### Calculated mean nearest-neighbour distance and surface energy of films with (11-20) faces

Listed here are 13 films with (11-20) faces with their mean nearest-neighbour distance and surface energy, each obtained from a PET-OMat-S calculation in UPET.

| crystal | crystal structure | film | mean nearest-neighbour distance (Å) | surface energy (J/m²) |
|---|---|---|---|---|
| BN(11-20) | wurtzite | 3.8 Å | 1.462 | 2.52 |
| ZnAlInO4(11-20) | R3m | 8.2 Å | 1.924 | 1.05 |
| ZnSnN2(11-20) | P-6m2 | 7.3 Å | 2.070 | 0.93 |
| In2PN(11-20) | P3m1 | 3.9 Å | 2.174 | 0.37 |
| Ga2AsP(11-20) | R3m | 3.9 Å | 2.353 | 0.49 |
| Al2Co(11-20) | P-3m1 | 4.1 Å | 2.379 | 1.54 |
| Al3Ni(11-20) | R-3m | 8.5 Å | 2.500 | 1.22 |
| Al3SbAs2(11-20) | P3m1 | 6.3 Å | 2.501 | 0.62 |
| GaAs(11-20) | NiAs type | 3.8 Å | 2.617 | 0.14 |
| ZnFeTe2(11-20) | P-3m1 | 4.2 Å | 2.650 | -0.01 |
| GaInSb2(11-20) | P3m1 | 4.5 Å | 2.693 | 0.30 |
| AuPd(11-20) | WC type | 4.2 Å | 2.719 | 1.25 |
| HfAl(11-20) | WC type | 7.7 Å | 2.843 | 1.41 |

No clear connection between mean nearest-neighbour distance and surface energy appears in these results. Similar mean nearest-neighbour distances do not mean similar surface energies, as Ga2AsP(11-20) and Al2Co(11-20) show with 2.353 Å and 2.379 Å against 0.49 J/m² and 1.54 J/m². Ranked by mean nearest-neighbour distance, HfAl(11-20) stands at the top with 2.843 Å and BN(11-20) at the bottom with 1.462 Å.